## Crystals that contain bromine: formation energy, band gap and volume per atom

This table gives calculated values of formation energy, band gap and volume per atom for 12 crystals that contain bromine. The calculations were done with PBE in CP2K 2026.2. The mean atomic mass is included for comparison. It follows from the formula rather than from the calculations.

| crystal | mean atomic mass (u) | formation energy (eV/atom) | band gap (eV) | volume per atom (Å³) |
|---|---|---|---|---|
| K5Br2Cl3 (C2/m) | 46.16 | -2.00 | 4.528 | 34.844 |
| CsRbPtBr3Cl3 (R3m) | 84.39 | -1.26 | 1.607 | 34.140 |
| KS3Br (R3m) | 43.04 | -0.33 | 1.430 | 33.664 |
| SnIBr (P4/nmm) | 108.50 | -0.64 | 1.321 | 37.208 |
| K2PdBr4 (P4/mmm) | 72.03 | -1.29 | 0.994 | 36.275 |
| CsAuBr3 (C2/m) | 113.92 | -1.03 | 0.705 | 37.338 |
| Ti2PBr (P-6m2) | 51.65 | -0.86 | 0.000 | 17.177 |
| K2WBr3Cl3 (Fmm2) | 67.57 | -1.23 | 0.000 | 30.322 |
| Cs2TiWBr6 (P-3m1) | 97.70 | -1.12 | 0.000 | 32.914 |
| Rb2Sn2H5Br (P4/mmm) | 49.33 | -0.13 | 0.000 | 22.404 |
| SrCaAsBr (P4/mmm) | 70.63 | -1.48 | 0.000 | 30.060 |
| Nb3As3I2Br (Cm) | 93.02 | -0.30 | 0.000 | 26.444 |

There is a tendency here: the larger the band gap, the larger the volume per atom. It does not hold for every pair. Not every pair follows this. The volume per atom of CsRbPtBr3Cl3 (34.140 Å³) is smaller than that of CsAuBr3 (37.338 Å³), even though CsRbPtBr3Cl3 has a larger band gap, 1.607 eV against 0.705 eV. The largest volume per atom in this table is that of CsAuBr3, 37.338 Å³, while the smallest is that of Ti2PBr, 17.177 Å³.